The table below lists the defect formation energy and outward shift of the neighbours of 11 point defects in crystals that contain caesium, as calculated with PET-OMat-S in UPET 0.3.1.

```
crystal	crystal structure	defect	defect formation energy (eV)	mean outward shift of neighbours (Å)
Cs2PtC2	P-3m1	C vacancy, cell of 29 atoms	4.2	0.1
Cs3AlF6	Fm-3m	Al vacancy, cell of 39 atoms	16.3	0.4
Cs2NbF6	P-3m1	Cs vacancy, cell of 26 atoms	1.9	0.1
Cs4PBr	R-3m	P vacancy, cell of 23 atoms	1.2	0.2
CsRbICl	P4mm	Cl vacancy, cell of 31 atoms	3.8	0.4
CsRbZrCl6	F-43m	Rb vacancy, cell of 35 atoms	3.7	0.1
CsI	CsCl type	I vacancy, cell of 31 atoms	-0.1	0.1
CsKTl2O2	P-1	K vacancy, cell of 35 atoms	1.5	0.3
CsKIBr	Pmm2	Br vacancy, +1% biaxial strain in the (100) plane, cell of 31 atoms	3.4	0.2
Cs2Ni3Se4	Fmmm	Ni-on-Se antisite, cell of 36 atoms	3.6	0.1
CsAuSe	Cmcm	Cs vacancy, cell of 23 atoms	2.4	0.0
```

Comparing defect formation energy with outward shift of the neighbours across the table does not reveal a consistent trend. Of the crystals in the table, the Al vacancy in Cs3AlF6 has the highest defect formation energy, at 16.3 eV, and the I vacancy in CsI has the lowest, at -0.1 eV. All defects considered are neutral. Their energies are given for atoms exchanged with the pure elements.